Computed values of volume per atom and maximum atomic spin moment, crystals that contain oxygen

The table below lists 6 crystals that contain oxygen with their volume per atom and maximum atomic spin moment. All values were calculated with PBE+U in GPAW.

| crystal | volume per atom (Å³) | max. spin moment of an atom (μB) |
|---|---|---|
| MnO (rock salt) | 11.64 | 4.54 |
| FeO (rock salt) | 10.16 | 3.73 |
| MnPbO4 (Cmmm) | 12.20 | 3.31 |
| MnSnO4 (Cmmm) | 11.19 | 3.20 |
| CoO (rock salt) | 9.74 | 2.69 |
| NiO (rock salt) | 9.59 | 1.81 |

The maximum atomic spin moment is largest for MnO (4.54 μB) and smallest for NiO (1.81 μB). Crystals with a larger volume per atom mostly have a larger maximum atomic spin moment as well. This does not hold for MnPbO4 and MnO. The volume per atom of MnPbO4 is larger (12.20 Å³ against 11.64 Å³), but its maximum atomic spin moment of 3.31 μB is smaller than the 4.54 μB of MnO. Averaged over the 3 crystals that contain manganese, the maximum atomic spin moment is 3.68 μB. For the remaining crystals the mean is 2.74 μB.